Table: density of states near the Fermi level, distance to the site's neighbours and change in volume per atom of point defects in crystals that contain tungsten

For 9 point defects in crystals that contain tungsten, the density of states near the Fermi level, distance to the site's neighbours and change in volume per atom were calculated with r2SCAN in the unnamed code. The results are given below.

| crystal | crystal structure | defect | DOS within 0.4 eV of the Fermi level (states/eV per atom) | mean distance to neighbours (Å) | change in volume (%) |
|---|---|---|---|---|---|
| Al2WMo5 | P-4m2 | Mn-doped, cell of 32 atoms | 0.5 | 2.8468 | -1.03 |
| WSi2 | I4/mmm | Fe-doped, cell of 27 atoms | 0.1 | 2.5793 | -0.88 |
| TaW | P2/m | V-doped, cell of 32 atoms | 0.7 | 2.7451 | -0.79 |
| WB4 | Immm | Mo-doped, +1.5% biaxial strain in the (001) plane, cell of 30 atoms | 0.1 | 2.2923 | -0.05 |
| W3MoSi8 | Cmmm | Ga-doped, cell of 36 atoms | 0.1 | 2.6410 | 0.45 |
| TiW7 | Cmmm | 7.14% Ta | 0.6 | 2.7688 | 0.69 |
| TaW3Si8 | I4/mmm | As-doped, cell of 24 atoms | 0.2 | 2.6679 | 0.79 |
| WN | WC type | 25% La | 0.3 | 2.4467 | 18.63 |
| TaWO4 | Cmmm | 12.5% Br | 0.4 | 2.6810 | 20.25 |

Across the table, Mn-doped Al2WMo5 is at the top end of the distance to the site's neighbours range with 2.8468 Å, and Mo-doped WB4 is at the bottom end with 2.2923 Å. The density of states near the Fermi level mostly increases along with the distance to the site's neighbours, with some exceptions. Mn-doped Al2WMo5 is an exception to this: its distance to the site's neighbours is larger than that of V-doped TaW (2.8468 Å against 2.7451 Å), yet its density of states near the Fermi level is lower (0.5 states/eV per atom against 0.7 states/eV per atom). The tendency also fails for Ga-doped W3MoSi8 relative to WN with 25% La. The distance to the site's neighbours of Ga-doped W3MoSi8 is larger (2.6410 Å compared with 2.4467 Å), whereas its density of states near the Fermi level is lower, with 0.1 states/eV per atom compared with 0.3 states/eV per atom.